Listed below are ionisation energy and electron affinity of 10 single layers. Every value was calculated with PBEsol+U using VASP 6.6.1.

```
crystal   ionisation energy (eV)  electron affinity (eV)
MgH2O2                       4.4                     1.1
CrGaS2I2                     5.8                     5.3
ZnH2O2                       3.9                     1.4
CaH2O2                       4.8                     1.1
CdH2O2                       4.3                     2.1
WMoS2O2                      5.6                     4.4
NiBr2                        6.6                     4.5
NiI2                         5.7                     4.4
WMoS4                        5.8                     4.1
CrClO                        6.9                     5.1
```

The ionisation energy is highest for CrClO (6.9 eV) and lowest for ZnH2O2 (3.9 eV). As a rule, a higher ionisation energy goes with a larger electron affinity in this table. Compare CaH2O2 with CdH2O2: CaH2O2 has the higher ionisation energy, 4.8 eV against 4.3 eV, and still its electron affinity (1.1 eV) is smaller than that of CdH2O2 (2.1 eV). A mean ionisation energy of 4.3 eV belongs to the 4 crystals that contain hydrogen. For the remaining crystals it is 6.1 eV.